The table below lists the net spin moment per atom, lattice parameter a and formation energy of 6 crystals of space group Pnnm that contain gold, all calculated with PBE+U in VASP.

| crystal | net moment per atom (μB) | a (Å) | formation energy (eV/atom) |
|---|---|---|---|
| Sr2GdAu8Sn3 | 0.52 | 9.838 | -0.536 |
| CaGd2Au7Si4 | 0.00 | 9.348 | -0.559 |
| Sr2EuAu8Sn3 | 0.50 | 9.757 | -0.562 |
| Gd3Au7Pt4 | 1.54 | 9.190 | -0.563 |
| Li2Gd3Au7Sn2 | 1.56 | 9.315 | -0.584 |
| Sr2GdAu2 | 0.00 | 8.504 | -0.606 |

Crystals with a higher formation energy mostly also have a larger lattice parameter a. CaGd2Au7Si4 and Sr2EuAu8Sn3 depart from this pattern. The formation energy is higher for CaGd2Au7Si4 (-0.559 eV/atom) than for Sr2EuAu8Sn3 (-0.562 eV/atom), yet the lattice parameter a of CaGd2Au7Si4, at 9.348 Å, is smaller than the 9.757 Å found for Sr2EuAu8Sn3.